**Calculated mean nearest-neighbour distance, elastic constant C12 and density for crystals that contain barium**

For 15 crystals that contain barium I calculated the mean nearest-neighbour distance, elastic constant C12 and density with MACE-MPA-0, using MACE, and collected the results below. Mean atomic mass comes from the formula alone, not from the calculations.

| crystal | structure | mean atomic mass (u) | mean nearest-neighbour distance (Å) | C12 (GPa) | density (g/cm³) |
|---|---|---|---|---|---|
| BaCa2PbS | P4/mmm | 91.3 | 3.012 | 15.58 | 4.2 |
| BaPdSiGe2 | I4mm | 83.4 | 2.723 | 42.48 | 6.4 |
| BaZrTe3 | P6_3/mmc | 122.3 | 3.111 | 30.23 | 5.9 |
| Ba3Zr2HfO9 | P-3m1 | 61.1 | 2.287 | 91.21 | 6.7 |
| BaSrMg4Bi4 | P-3m1 | 115.8 | 3.076 | 21.78 | 5.7 |
| BaMgPCl | P4/nmm | 57.0 | 2.669 | 63.56 | 3.5 |
| BaTiNi2Sb2 | R3m | 91.0 | 2.600 | 46.48 | 6.6 |
| Ba4PbO5 | I4/m | 83.7 | 2.731 | 45.97 | 6.6 |
| BaMg2As2 | P-3m1 | 67.2 | 2.846 | 32.17 | 4.1 |
| Ba3ZrPb2O9 | P-3m1 | 70.8 | 2.317 | 74.85 | 7.3 |
| Ba2TaGaO6 | Fm-3m | 62.1 | 2.196 | 111.14 | 7.6 |
| BaLi4Se2I2 | P4/mmm | 64.1 | 2.781 | 18.41 | 3.5 |
| Ba3Sb | Fm-3m | 133.4 | 3.820 | 19.66 | 5.2 |
| Ba2CdOsC6 | Fm-3m | 64.9 | 2.272 | 53.28 | 6.4 |
| BaHfGa2O6 | P4/mmm | 55.1 | 2.075 | 152.43 | 7.8 |

Crystals with a higher elastic constant C12 mostly have a smaller mean nearest-neighbour distance, though not in every case. BaZrTe3 and BaLi4Se2I2 go against this. BaZrTe3 has the higher elastic constant C12 of the two (30.23 GPa against 18.41 GPa), yet its mean nearest-neighbour distance is larger: 3.111 Å against 2.781 Å. The same thing happens with Ba3ZrPb2O9 and Ba2CdOsC6. With 74.85 GPa, Ba3ZrPb2O9 has the higher elastic constant C12 (against 53.28 GPa for Ba2CdOsC6), but its mean nearest-neighbour distance is larger: 2.317 Å against 2.272 Å.